**Point defects in crystals that contain gallium: maximum gap near the Fermi level and defect formation energy**

For 18 point defects in crystals that contain gallium, the maximum gap near the Fermi level and defect formation energy given below were calculated at the r2SCAN level using GPAW 26.7.0.

| crystal | crystal structure | defect | max. gap near the Fermi level (eV) | defect formation energy (eV) |
|---|---|---|---|---|
| CsGaS2 | C2/c | Ga vacancy, cell of 31 atoms | 2.2 | 4.595 |
| Al2GaAs3 | Cm | As vacancy (site 3 of 6), cell of 35 atoms | 0.8 | 4.138 |
| Ga2Se3 | Cc | Ga interstitial, cell of 31 atoms | 1.1 | 3.984 |
| GaAlAs2 | Cm | Ga vacancy (site 2 of 3), cell of 35 atoms | 1.1 | 3.908 |
| GaSb | zinc blende | Ar interstitial, cell of 33 atoms | 0.4 | 3.268 |
| Ga3InAs4 | P-43m | As vacancy, cell of 31 atoms | 0.6 | 3.257 |
| Ga3In2As5 | Imm2 | Ga interstitial, cell of 31 atoms | 0.6 | 2.904 |
| GaCd2AgSe4 | Pmn2_1 | Se vacancy (site 2 of 3), cell of 31 atoms | 1.3 | 2.700 |
| AlGa5Sb6 | C222 | Ga vacancy (site 3 of 3), cell of 23 atoms | 0.4 | 2.561 |
| LiGaS2 | Pna2_1 | Li-on-S antisite (site 1 of 2), cell of 32 atoms | 1.5 | 2.519 |
| AlGa2Sb3 | P3m1 | Ga vacancy (site 1 of 2), cell of 23 atoms | 0.5 | 2.460 |
| GaInAs2 | R3m | As-on-Ga antisite, cell of 28 atoms | 0.7 | 2.038 |
| CaGaGeH | P3m1 | H interstitial, cell of 37 atoms | 0.5 | 1.333 |
| GaSb3Te2Se4 | – | Sb vacancy (site 2 of 3), sheet, cell of 19 atoms | 1.0 | 1.094 |
| Al3Ga5As8 | Cm | Li interstitial, cell of 33 atoms | 1.3 | 0.471 |
| AlGaInAs3 | Imm2 | Li interstitial, cell of 31 atoms | 1.0 | 0.375 |
| GaAlSb2 | P3m1 | Al-on-Ga antisite, cell of 36 atoms | 0.6 | -0.082 |
| AlGaCu2S4 | I-4 | Al-on-Ga antisite, cell of 32 atoms | 1.8 | -1.073 |

In terms of defect formation energy, the Ga vacancy in CsGaS2 (4.595 eV) and the Al-on-Ga antisite in AlGaCu2S4 (-1.073 eV) mark the two ends of the range. Comparing defect formation energy with maximum gap near the Fermi level across the table reveals no clear trend. The Ga vacancy in AlGa5Sb6 and the Li-on-S antisite in LiGaS2 have nearly the same defect formation energy (2.561 eV and 2.519 eV) but clearly different values of maximum gap near the Fermi level (0.4 eV and 1.5 eV).

Only neutral defects are treated here, and the energies assume exchange of atoms with the pure elements.